The 17 films that contain magnesium in the table come with their electron affinity and minimum direct gap. These are HSE06@PBE results from GPAW. We did not relax the structures again here. They had already been relaxed with PBEsol.

| crystal | crystal structure | film | electron affinity (eV) | minimum direct gap (eV) |
|---|---|---|---|---|
| K2MgH2F2(001) | I4/mmm | 13.3 Å | 0.7 | 4.675 |
| Mg2Zn3CdO6(10-10) | P31m | 14.9 Å | 4.0 | 3.139 |
| MgCd2Se3(100) | I-4m2 | 8.6 Å | 3.9 | 2.568 |
| MgSiP2(010) | Pna2_1 | 4.0 Å | 4.0 | 2.448 |
| MgZr2O5(001) | Cmcm | 5.2 Å | 1.6 | 5.342 |
| Na2MgCl4(100) | Pbam | 17.2 Å | 2.5 | 5.234 |
| MgCd2HgSe4(010) | Cm | 8.6 Å | 4.1 | 2.197 |
| Mg2AsI(11-20) | P3m1 | 8.2 Å | 3.4 | 2.059 |
| MgZnTe2(11-20) | P3m1 | 6.6 Å | 3.1 | 3.155 |
| MgBeO2(11-20) | P3m1 | 13.5 Å | 1.5 | 5.039 |
| K2MgCl4(100) | I4/mmm | 12.3 Å | 1.5 | 6.090 |
| MgGeN2(100) | Pna2_1 | 11.0 Å | 3.1 | 2.701 |
| Mg2ZnS3(11-20) | P-3m1 | 3.6 Å | 3.2 | 3.001 |
| Mg5Zn2O7(110) | – | 10 Å, Zn at the surface | 4.2 | 2.921 |
| MgS(001) | rock salt | 10.4 Å | 2.2 | 4.387 |
| MgZn2Te2Se(010) | Imm2 | 8.6 Å | 3.5 | 2.343 |
| MgF2(110) | rutile | 13.1 Å | 2.5 | 8.273 |

Of all entries, Mg5Zn2O7(110) has the largest electron affinity, 4.2 eV. K2MgH2F2(001) has the smallest one, 0.7 eV. Crystals with a larger electron affinity mostly have a smaller minimum direct gap. An example against the trend: Mg5Zn2O7(110) has an electron affinity of 4.2 eV, Mg2AsI(11-20) one of 3.4 eV. The minimum direct gap of Mg5Zn2O7(110) is 2.921 eV, which is larger than 2.059 eV for Mg2AsI(11-20). The 3 crystals that contain cadmium have a mean electron affinity of 4.0 eV. The others average 2.6 eV.